Calculated density and mean nearest-neighbour distance for crystals of space group P3m1

The table lists the density and mean nearest-neighbour distance of 14 crystals of space group P3m1, calculated with PBEsol in Quantum ESPRESSO 7.5. The mean atomic mass is not a result of the calculations but follows from the formula.

\begin{tabular}{lrrr}
\hline
crystal & density (g/cm³) & mean nearest-neighbour distance (Å) & mean atomic mass (u) \\
\hline
GaAlSb2 & 4.91 & 2.65 & 85.1 \\
Cu2IBr & 5.77 & 2.46 & 83.5 \\
Ga3InAsP3 & 4.64 & 2.39 & 61.5 \\
InCuAg2 & 9.67 & 2.73 & 98.5 \\
CsRbPdC2 & 4.29 & 2.18 & 69.8 \\
Cd3TeSe2 & 5.71 & 2.66 & 103.8 \\
AlGa3In2Sb6 & 5.41 & 2.68 & 99.7 \\
AlGa2As3 & 4.76 & 2.45 & 65.2 \\
AlGa2In3As6 & 5.22 & 2.52 & 80.0 \\
Cd6Te2SeS3 & 5.39 & 2.61 & 92.1 \\
Ga3In3As2N4 & 6.25 & 2.15 & 63.3 \\
Si7GeSnC7 & 4.10 & 1.93 & 29.5 \\
ScTiN2 & 4.97 & 2.15 & 30.2 \\
MnCdS2 & 4.19 & 2.42 & 57.9 \\
\hline
\end{tabular}

In most pairs of crystals, the one with the higher mean atomic mass also has the higher density. GaAlSb2 breaks the pattern relative to Ga3In3As2N4. Its mean atomic mass is higher (85.1 u against 63.3 u), and still its density is lower (4.91 g/cm³ against 6.25 g/cm³).

We compare the two factors of the density. The mean atomic mass of GaAlSb2 is higher, which raises its density, but its volume per atom of 28.749 Å³ exceeds the 16.806 Å³ of Ga3In3As2N4 by enough that GaAlSb2 is still the less dense crystal. Likewise, CsRbPdC2 shows a higher mean atomic mass than ScTiN2 (69.8 u versus 30.2 u) and still has a density (4.29 g/cm³) that is lower than that of ScTiN2 (4.97 g/cm³). Why is CsRbPdC2 less dense despite its heavier atoms? Each atom of CsRbPdC2 occupies 27.032 Å³, while an atom of ScTiN2 occupies 10.103 Å³, and this larger volume outweighs the higher mass.